### Table of formation energy and bulk modulus for crystals of space group P-3m1 that contain carbon

Here we look at 11 crystals of space group P-3m1 that contain carbon. Their formation energy and bulk modulus were calculated with PET-MAD-S 1.6 in UPET and are given in the table.

```
crystal,formation energy (eV/atom),bulk modulus (GPa)
ZrW2C3,-0.2447,286.88
ZrTaWC3,-0.5613,263.47
Ti3Al2Mo3C4,-0.5738,161.78
HfTaAlC,-0.6919,151.17
TiV2C3,-0.7493,232.95
Ti3V3Al2C4,-0.7782,156.21
HfTa2C3,-0.8853,245.54
Zr4Al2CN,-0.9905,123.98
Hf6CN5,-1.8033,225.65
Zr6CN5,-1.8459,212.18
Ti6CN5,-1.8510,252.12
```

- The bulk modulus does not follow the formation energy in any obvious direction for this set.
- Replacing one element by heavier members of its group, Ti6CN5 −1.8510 eV/atom, Zr6CN5 −1.8459 eV/atom, Hf6CN5 −1.8033 eV/atom, raises the formation energy each time.
- If we split the table, the 4 crystals that contain nitrogen come to a mean formation energy of −1.6227 eV/atom, compared with −0.6406 eV/atom for the others.

Calculations of this kind do not show whether all of these crystals can actually be made, and some of them exist only on paper.